This table holds the minimum direct gaps of 12 crystals of two elements, calculated with PBE+D3(BJ) in GPAW 26.7.0. The geometries come from an earlier relaxation with r2SCAN. The mean atomic mass column comes straight from the formula, not from the calculations.

| crystal | mean atomic mass (u) | minimum direct gap (eV) |
|---|---|---|
| BeO (P4_2/mnm) | 12.51 | 7.29 |
| SiO2 (P6_222) | 20.03 | 6.15 |
| Ca3P4 (Fdd2) | 34.88 | 1.10 |
| GeO2 (Pbcn) | 34.88 | 1.83 |
| CaCl2 (Pnnm) | 36.99 | 5.45 |
| In2O3 (R-3c) | 55.53 | 1.24 |
| ZnSe (wurtzite) | 72.18 | 1.36 |
| MgTe (wurtzite) | 75.95 | 2.49 |
| Bi2O3 (P2_1/c) | 93.19 | 2.50 |
| CdSe (wurtzite) | 95.69 | 0.63 |
| CdSb2 (Pna2_1) | 118.64 | 0.63 |
| HgTe (P3_121) | 164.09 | 0.84 |

- As a rule in this table, a higher mean atomic mass goes together with a smaller minimum direct gap.
- One pair that does not fit is Bi2O3 (mean atomic mass 93.19 u, minimum direct gap 2.50 eV) and Ca3P4 (mean atomic mass 34.88 u, minimum direct gap 1.10 eV). The mean atomic mass of Bi2O3 is higher, and still its minimum direct gap is larger.
- Taking only the 5 crystals that contain oxygen, I get a mean minimum direct gap of 3.80 eV, against 1.79 eV for all other entries.